Calculated volume per atom and maximum atomic spin moment for crystals that contain indium

Here are 8 crystals that contain indium with their volume per atom and maximum atomic spin moment. The values come from PBE+U calculations run in VASP. The mean atomic mass isn't a calculated result. It follows directly from the formula.

| crystal | structure | mean atomic mass (u) | volume per atom (Å³) | max. spin moment of an atom (μB) |
|---|---|---|---|---|
| Eu2In6RhPb2 | P4/mmm | 137.29 | 26.7 | 6.73 |
| K2EuIn7 | Cmcm | 103.39 | 31.2 | 6.76 |
| GdInCu5 | Pnma | 84.26 | 16.0 | 6.93 |
| Ba2In2FeO6 | C2/m | 59.65 | 16.6 | 3.60 |
| InFeAgF6 | P321 | 43.61 | 14.9 | 3.79 |
| MnInO3 | P6_3cm | 43.55 | 12.1 | 3.85 |
| RbInNiF6 | Imma | 41.44 | 17.4 | 1.84 |
| VInNi2O6 | R3 | 37.91 | 10.9 | 1.76 |

Broadly, the crystals with a higher mean atomic mass are the ones with a larger maximum atomic spin moment, though there are exceptions. It doesn't hold for Eu2In6RhPb2 and GdInCu5. With 137.29 u against 84.26 u, Eu2In6RhPb2 has the higher mean atomic mass of the two, yet its maximum atomic spin moment (6.73 μB) is smaller than that of GdInCu5 (6.93 μB).